### Table of work function, band gap and surface energy for films with (11-20) faces

Below are 6 films with (11-20) faces. For each, the table gives work function, band gap and surface energy as calculated with LDA in GPAW.

```
crystal,crystal structure,film,work function (eV),band gap (eV),surface energy (J/m²)
LuCoTeSe(11-20),P3m1,3.7 Å,4.600,0.00,0.7
Ag3Ge(11-20),P-6m2,5.7 Å,4.681,0.00,1.0
AlIr(11-20),R-3m,4.2 Å,4.635,0.00,2.6
SiC(11-20),R-3m,4.6 Å,4.503,0.00,2.6
TaNbC2(11-20),P-6m2,7.5 Å,4.101,0.00,2.9
ZrTiN2(11-20),R-3m,4.6 Å,3.380,0.00,3.2
```

The surface energy of ZrTiN2(11-20) is 3.2 J/m², the highest here. The surface energy of LuCoTeSe(11-20) is 0.7 J/m², the lowest here. There is a tendency here. Crystals with a higher surface energy usually have a smaller work function. Compare Ag3Ge(11-20) with LuCoTeSe(11-20). Ag3Ge(11-20) has the higher surface energy (1.0 J/m² against 0.7 J/m²), but its work function is larger (4.681 eV against 4.600 eV).